# Results for density of states near the Fermi level and density of crystals that contain zinc

In the table that follows, 9 crystals that contain zinc are listed together with their density of states near the Fermi level and density, as calculated with r2SCAN in VASP 6.6.1.

```
crystal            DOS within 0.2 eV of the Fermi level (states/eV per atom)  density (g/cm³)
LiZn2Pt (Heusler)                                                      0.290             10.0
Zn2AuGe (F-43m)                                                        0.450              9.9
ZnCd (Fd-3m)                                                           0.337              8.0
Zn2Ge2Pb (I4/mmm)                                                      0.265              7.9
MgZnNi2 (Heusler)                                                      0.569              6.9
ZnGeTe2 (P4/mmm)                                                       0.207              6.6
ZnSnB4 (Pmmm)                                                          0.202              5.9
Zn2Cd2TeS3 (Pmmm)                                                      0.121              5.8
Zn4SnS5 (R-3m)                                                         0.111              5.1
```

At one end of the range lies LiZn2Pt, with a density of 10.0 g/cm³, and at the other end lies Zn4SnS5, with a density of 5.1 g/cm³. In general, a higher density of states near the Fermi level is accompanied by a higher density, although the relation is not strict. An exception is provided by MgZnNi2 and LiZn2Pt. The density of states near the Fermi level is higher for MgZnNi2, at 0.569 states/eV per atom compared with 0.290 states/eV per atom, yet the density of MgZnNi2 is lower, at 6.9 g/cm³ compared with 10.0 g/cm³.